# Density of states near the Fermi level, mean nearest-neighbour distance and density of crystals that contain iridium

For 10 crystals that contain iridium, the table gives the density of states near the Fermi level, mean nearest-neighbour distance and density. These values come from calculations with PBE, carried out in CP2K 2026.2. The mean atomic mass in the table is taken from the formula rather than from the calculations.

```
crystal              mean atomic mass (u)  DOS within 0.2 eV of the Fermi level (states/eV per atom)  mean nearest-neighbour distance (Å)  density (g/cm³)
NiIrRuSi6 (I4mm)                       58                                                      0.412                               2.4101             6.50
IrRuSi4 (R-3m)                         68                                                      0.413                               2.4739             7.33
NiIrSi2 (Pmn2_1)                       77                                                      0.179                               2.3649             9.46
NiIrSiGe (Pm)                          88                                                      0.184                               2.3880            10.23
Ti3Ir3Si2Ge (P-62m)                    94                                                      0.691                               2.5060            10.47
HfIrSi2 (Pmma)                        107                                                      0.534                               2.5535            11.13
NiIr3Si4 (R3)                          93                                                      0.300                               2.4344            11.83
PtIrSi2 (Pmn2_1)                      111                                                      0.135                               2.4158            12.39
ScZrIr4 (F-43m)                       151                                                      0.699                               2.7620            14.82
Ir4SiGe (R-3m)                        145                                                      0.898                               2.4456            15.43
```

The density spans from 6.50 g/cm³ for NiIrRuSi6 up to 15.43 g/cm³ for Ir4SiGe. As a rule, though not a strict one, the crystals with a higher density are also those with a higher mean atomic mass. The tendency does not always hold. For NiIr3Si4 the density is 11.83 g/cm³, for Ti3Ir3Si2Ge it is 10.47 g/cm³. The mean atomic mass of NiIr3Si4 is 93 u, which is lower than the 94 u of Ti3Ir3Si2Ge. One might expect Ti3Ir3Si2Ge to be denser than NiIr3Si4, given its heavier atoms. They occupy more space, however (14.965 Å³ per atom compared with 13.117 Å³), and because density is mean atomic mass over volume per atom, that is enough to make Ti3Ir3Si2Ge the less dense crystal.